# Surface energy, minimum direct gap and mean nearest-neighbour distance of films that contain lithium

The table lists the surface energy, minimum direct gap and mean nearest-neighbour distance of 17 films that contain lithium, calculated with PBEsol in GPAW 26.7.0.

| crystal | crystal structure | film | surface energy (J/m²) | minimum direct gap (eV) | mean nearest-neighbour distance (Å) |
|---|---|---|---|---|---|
| NaLiCl2(110) | P4/mmm | 13.4 Å | 0.13 | 5.34 | 2.5984 |
| Li3ICl2(100) | I4/mmm | 3.9 Å | 0.15 | 3.52 | 2.4458 |
| LiI(110) | rock salt | 4.2 Å | 0.17 | 3.83 | 2.6958 |
| LiBr(10-10) | wurtzite | 7.2 Å | 0.18 | 4.99 | 2.4445 |
| LiAuTe4(010) | P2/c | 4.4 Å | 0.24 | 1.03 | 2.6075 |
| LiGaSeS(100) | Pmn2_1 | 3.9 Å | 0.27 | 2.56 | 2.3473 |
| Na3Li3I2Cl4(110) | P2/m | 10.4 Å | 0.31 | 3.31 | 2.4901 |
| LiAlS2(11-20) | P3m1 | 5.6 Å | 0.36 | 2.91 | 2.2738 |
| Na3LiS4(11-20) | P-6m2 | 8.6 Å | 0.37 | 1.25 | 2.4094 |
| LiInS2(11-20) | R3m | 7.5 Å | 0.38 | 2.51 | 2.4511 |
| Li4PCl(11-20) | R-3m | 8.4 Å | 0.42 | 1.35 | 2.3916 |
| LiGaS2(100) | Pmn2_1 | 5.7 Å | 0.45 | 2.28 | 2.2403 |
| KLiZnS2(100) | I-4m2 | 7.8 Å | 0.46 | 2.60 | 2.4779 |
| LiBeAs(100) | P4/nmm | 14.9 Å | 0.69 | 1.47 | 2.3883 |
| LiC(010) | Immm | 12.0 Å | 0.94 | 2.72 | 1.7214 |
| KLiNb2Se4(11-20) | P-3m1 | 8.8 Å | 1.02 | 0.71 | 2.5782 |
| Li3P(10-10) | P6_3/mmc | 7.3 Å | 1.39 | 0.47 | 2.3325 |

Crystals with a higher surface energy mostly have a smaller minimum direct gap. LiC(010) and LiAuTe4(010) run counter to this tendency. The surface energy of LiC(010) (0.94 J/m²) exceeds that of LiAuTe4(010) (0.24 J/m²), whereas the minimum direct gap of LiC(010) (2.72 eV) is larger than that of LiAuTe4(010) (1.03 eV). The surface energy ranges from 0.13 J/m² for NaLiCl2(110) to 1.39 J/m² for Li3P(10-10). Averaged over the 3 crystals that contain iodine, the surface energy is 0.21 J/m². For the rest it is 0.52 J/m².